Effective electron mass and band gap calculated for crystals of four elements

For 11 crystals of four elements, the effective electron mass and band gap are given in the following table. The values were obtained from calculations with AM05 in VASP. A different method, r2SCAN, had been used to relax the crystal structures before these calculations were made. It should be kept in mind that the mean atomic mass follows from the formula and is not a result of the calculations.

```
crystal      structure  electron mass (mₑ)  band gap (eV)  mean atomic mass (u)
NaLi3PbO4          P-1               0.381           1.58                 35.00
BeAl2SiAs4       I-42m               0.340           1.13                 48.84
BeAl2SiN4        I-42m               0.371           3.30                 18.39
MgCd5Te4Se2       P3m1               0.076           0.45                104.56
TaNbBi2O8           P2               1.442           2.34                 68.32
Al2Ga4P3N3        C222               0.164           1.00                 38.98
MgZnCd2O4       Cmc2_1               0.151           0.65                 47.31
MgPb2TeO6        Fm-3m               0.475           2.64                 66.23
Pb4TeSO10           Cm               0.536           1.66                 71.78
HfTi2Pb3O9        Cmmm               0.718           2.07                 69.32
Na2TaNbO6           R3               0.717           2.77                 41.58
```

Of all crystals in the table, TaNbBi2O8 has the largest effective electron mass, 1.442 mₑ, while MgCd5Te4Se2 has the smallest effective electron mass, 0.076 mₑ. As a rule, crystals with a larger band gap are seen to have a larger effective electron mass as well, although there are exceptions. The trend does not hold everywhere. Compared with HfTi2Pb3O9, BeAl2SiN4 has a larger band gap (3.30 eV against 2.07 eV), but its effective electron mass is smaller (0.371 mₑ against 0.718 mₑ). A second case of this kind is given by Na2TaNbO6 and TaNbBi2O8. The band gap is 2.77 eV for Na2TaNbO6 and 2.34 eV for TaNbBi2O8, so it is larger for Na2TaNbO6. The effective electron mass, however, is 0.717 mₑ for Na2TaNbO6 and 1.442 mₑ for TaNbBi2O8, which means that it is smaller for Na2TaNbO6.